In this experiment 17 crystals of space group Cm that contain tellurium were calculated with PBEsol in the unnamed code, and their mean nearest-neighbour distance and density are set out below. The column of mean atomic mass derives from the formula alone, not from the calculations.

| crystal | mean nearest-neighbour distance (Å) | density (g/cm³) | mean atomic mass (u) |
|---|---|---|---|
| Co3Ni3Sn4TeS3 | 2.3155 | 7.8 | 75.11 |
| InGe2SbTe5 | 2.8454 | 6.4 | 113.32 |
| ZnCdHg4Te6 | 2.7375 | 7.3 | 145.48 |
| Cd2Cu4Sn2Te7S | 2.5244 | 6.0 | 102.61 |
| Ge2BiSbTe2Se3 | 2.6980 | 6.5 | 107.57 |
| Mg2Cd2Te3S | 2.6385 | 4.6 | 86.04 |
| Ag2Sb2Te3S3 | 2.5492 | 5.7 | 93.82 |
| Cu2HgGeTeSeS2 | 2.3701 | 6.3 | 83.88 |
| Ga4Te2Se3S | 2.4095 | 4.9 | 80.31 |
| Cd2TeSe | 2.6909 | 5.8 | 107.85 |
| Ge2SnTe3 | 2.8567 | 6.4 | 107.80 |
| ZnCd2TeSe2 | 2.5731 | 5.7 | 95.96 |
| InGe2Sb3Te4Se4 | 2.7351 | 6.1 | 103.69 |
| In4Te5S | 2.6740 | 5.5 | 112.93 |
| Hf4TeSe2S5 | 2.5773 | 6.7 | 96.65 |
| Sn2Pb4Te3Se3 | 3.0087 | 7.7 | 140.49 |
| Sn2Bi2Te5 | 3.0172 | 7.1 | 143.71 |

On the whole, the mean nearest-neighbour distance is larger where the mean atomic mass is higher. An exception is Cd2Cu4Sn2Te7S: its mean atomic mass is higher than that of Mg2Cd2Te3S (102.61 u against 86.04 u), yet its mean nearest-neighbour distance is smaller (2.5244 Å against 2.6385 Å). A further exception is In4Te5S: its mean atomic mass of 112.93 u is higher than the 103.69 u of InGe2Sb3Te4Se4, yet its mean nearest-neighbour distance of 2.6740 Å is smaller than the 2.7351 Å of InGe2Sb3Te4Se4. No crystal in the table exceeds Sn2Bi2Te5 in mean nearest-neighbour distance (3.0172 Å), and none falls below Co3Ni3Sn4TeS3 (2.3155 Å).